Overview of films with (001) faces with calculated ionisation energy, electron affinity and minimum direct gap

We calculate the ionisation energy, electron affinity and minimum direct gap of 9 films with (001) faces with PBE, using VASP, and collect the values in the table below.

```
crystal        crystal structure                    film  ionisation energy (eV)  electron affinity (eV)  minimum direct gap (eV)
LiCl(001)              rock salt                  10.3 Å                   7.115                     1.3                     5.91
KF(001)                rock salt                  16.3 Å                   5.962                     0.8                     5.16
TiS2(001)                  Fd-3m                   9.6 Å                   5.938                     5.7                     0.20
AgCl(001)              rock salt                  16.9 Å                   5.548                     4.5                     2.22
LiInO2(001)             I4_1/amd                   9.5 Å                   5.217                     4.2                     1.59
Ge(001)                 P4_32_12         7.1 Å, H-capped                   5.180                     3.8                     1.48
AlN(001)               rock salt                   6.1 Å                   4.893                     1.7                     3.17
PdTe2(001)                  Pa-3                   6.7 Å                   4.870                     4.7                     0.43
MgZnCdO3(001)                  –  9 Å, Cd at the surface                   4.451                     4.3                     0.23
```

Of all entries, LiCl(001) reaches the largest minimum direct gap (5.91 eV), while TiS2(001) shows the smallest (0.20 eV). The table shows a tendency for the electron affinity to decrease as the minimum direct gap increases. AgCl(001) departs from this tendency: its minimum direct gap is larger than that of Ge(001) (2.22 eV against 1.48 eV), yet its electron affinity is larger (4.5 eV against 3.8 eV).